# Crystals of two elements: calculated product of resistivity and mean free path, electron mean free path at 300 K, mean nearest-neighbour distance and density

For each of the 10 crystals of two elements below, the product of resistivity and mean free path, electron mean free path at 300 K, mean nearest-neighbour distance and density were calculated with r2SCAN, using the unnamed plane-wave code.

```
crystal     structure  resistivity × mean free path (×10⁻¹⁶ Ω m²)  electron mean free path at 300 K (nm)  mean nearest-neighbour distance (Å)  density (g/cm³)
SrAl2     cubic Laves                                        13.4                                      8                                3.090              3.3
Al2Cu          P2_1/m                                         9.4                                     17                                2.583              4.6
AlAg        NiAs type                                        10.5                                     12                                2.792              6.8
Co2P     antifluorite                                         8.1                                     18                                2.211              7.4
Cu3Rh            Cmmm                                         7.2                                     10                                2.572             10.0
Lu4O            Pm-3m                                        10.9                                      2                                2.593             10.8
InPd5             R32                                        11.0                                     16                                2.783             11.5
WMo2           P4/mmm                                         7.2                                     13                                2.733             13.2
IrRu           P4/nmm                                         4.2                                      6                                2.683             17.6
Au2Pt            Immm                                        10.0                                     37                                2.847             19.5
```

Knowing the electron mean free path at 300 K of a crystal in this set gives little indication of its density. Of the crystals listed, Au2Pt has the longest electron mean free path at 300 K (37 nm) and Lu4O the shortest (2 nm).